Point defects in crystals that contain sulfur and their maximum atomic spin moment and maximum gap near the Fermi level

We report the maximum atomic spin moment and maximum gap near the Fermi level of 10 point defects in crystals that contain sulfur. The values were obtained from PBEsol calculations in GPAW.

| crystal | crystal structure | defect | max. spin moment of an atom (μB) | max. gap near the Fermi level (eV) |
|---|---|---|---|---|
| Mg8SeS7 | P3m1 | 4.76% P | 0.24 | 2.5 |
| CaMgS2 | R-3m | In-doped, cell of 28 atoms | 0.24 | 1.9 |
| Ga4Se3S | – | Cd-doped, sheet, cell of 32 atoms | 0.10 | 1.5 |
| WMoTe2S2 | – | 16.7% V, sheet | 0.36 | 0.9 |
| In2S3 | Cc | 25% Mg | 0.29 | 0.9 |
| MoTeS | – | 8.33% P, sheet | 0.13 | 0.8 |
| K2MnS2 | Ibam | 12.5% Ba | 3.92 | 0.6 |
| Cr2CdS4 | spinel | 25% Co | 2.66 | 0.4 |
| MnGa2S4 | I-4 | Ga vacancy (site 2 of 2), cell of 34 atoms | 4.06 | 0.2 |
| FeS2 | Pa-3 | 12.5% P | 0.31 | 0.2 |

On the whole, the maximum gap near the Fermi level and the maximum atomic spin moment move in opposite directions, with a larger maximum gap near the Fermi level mostly matching a smaller maximum atomic spin moment. The tendency does not hold for K2MnS2 with 12.5% Ba and FeS2 with 12.5% P. Although K2MnS2 with 12.5% Ba has a larger maximum gap near the Fermi level, 0.6 eV compared with 0.2 eV, its maximum atomic spin moment of 3.92 μB is larger than the 0.31 μB of FeS2 with 12.5% P. The same kind of deviation occurs for Mg8SeS7 with 4.76% P and Cd-doped Ga4Se3S. Mg8SeS7 with 4.76% P shows the larger maximum gap near the Fermi level of the two, 2.5 eV compared with 1.5 eV. Its maximum atomic spin moment is still larger than that of Cd-doped Ga4Se3S, 0.24 μB compared with 0.10 μB.